In VASP, with TM, the minimum direct gap and mean nearest-neighbour distance were calculated for 12 crystals that contain nitrogen, and the table reports the results. The mean atomic mass is not a calculated result but follows from the formula.

```
crystal,structure,minimum direct gap (eV),mean atomic mass (u),mean nearest-neighbour distance (Å)
ScIn2N3,Immm,1.35,52.77,2.28
MgHfN2,R-3m,2.38,57.70,2.21
Sc2AlInN4,Cmmm,1.00,35.97,2.17
MgTiN2,R-3m,1.53,25.05,2.11
ScGa5N6,P3m1,1.96,39.80,1.97
NbCuN2,R-3m,0.61,46.12,1.91
Ti2N2O,I4/mmm,1.14,27.95,1.90
InSiCN,P3m1,1.58,42.23,1.89
AlN,wurtzite,4.29,20.49,1.89
B2PN,P-4m2,0.38,16.65,1.73
Si2N2O,Cmc2_1,5.08,20.04,1.67
AlB2N3,Imm2,3.26,15.10,1.61
```

At 2.28 Å, the mean nearest-neighbour distance of ScIn2N3 is the largest in the set. That of AlB2N3, 1.61 Å, is the smallest. Crystals with a higher mean atomic mass mostly have a larger mean nearest-neighbour distance as well. With a mean atomic mass of 42.23 u, InSiCN exceeds MgTiN2 (25.05 u) in this respect, yet the mean nearest-neighbour distance of InSiCN, 1.89 Å, is smaller than that of MgTiN2, 2.11 Å.